## Net spin moments per atom of crystals that contain oxygen

This table covers net spin moments per atom for 8 crystals that contain oxygen. The numbers come from calculations. They were run in the unnamed plane-wave code with HSE06. Before these calculations, the structures were relaxed. The method for that step was LDA. The mean atomic mass is not a calculated result. It follows from the formula.

```
crystal	mean atomic mass (u)	net moment per atom (μB)
Sr3MgIrO6 (R-3c)	52	0.09
TiAlO3 (R3c)	25	0.20
TiTa2VO8 (Cm)	49	0.22
BaCaRu2O6 (Imm2)	48	0.40
La2MnCoO6 (Fm-3m)	49	0.40
BaSrRu2O6 (Imm2)	52	0.40
Ba2SrCo3O6 (C2)	53	0.75
BaFeO3 (cubic perovskite)	48	0.80
```

The top value of the net spin moment per atom belongs to BaFeO3: 0.80 μB. The bottom value belongs to Sr3MgIrO6: 0.09 μB. Compare the net spin moment per atom with the mean atomic mass. No clear pattern appears. The mean net spin moment per atom is 0.59 μB for the 4 crystals that contain barium. It is 0.23 μB for the remaining ones.